## Calculated minimum direct gaps of crystals of four elements

Below are the minimum direct gaps of 11 crystals of four elements. These were computed, not measured. We used PW91 as run in Quantum ESPRESSO 7.5. Before these calculations, the structures were relaxed with r2SCAN. We did not calculate the mean atomic mass. We read it off the chemical formula.

```
crystal            mean atomic mass (u)  minimum direct gap (eV)
YAlInN3 (Imm2)                       45                     1.33
ZnBeTeS (Cm)                         59                     1.78
Cd4Bi6ICl (C2)                      155                     0.53
RbKMg2F6 (Fm-3m)                     29                     7.40
YScGaN3 (Imm2)                       41                     1.61
RbKCa2F6 (Fm-3m)                     32                     6.49
RbKCd2F6 (Fm-3m)                     46                     3.10
YScInN3 (Imm2)                       48                     1.56
ScAlIn2N4 (I-4m2)                    45                     1.15
ScAlInN3 (Imm2)                      38                     2.03
MgCdHg2Te4 (Pmm2)                   131                     0.23
```

A higher mean atomic mass generally went with a smaller minimum direct gap. This was a tendency, not a strict rule. An exception appeared with ZnBeTeS. Its mean atomic mass of 59 u exceeded the 45 u of ScAlIn2N4. Its minimum direct gap of 1.78 eV was nonetheless larger than that of ScAlIn2N4, which was 1.15 eV. The mean minimum direct gap was 5.66 eV for the 3 crystals that contain fluorine. It was 1.28 eV for all other crystals.

The results did not tell us which crystals can be made. Some of them exist only on paper.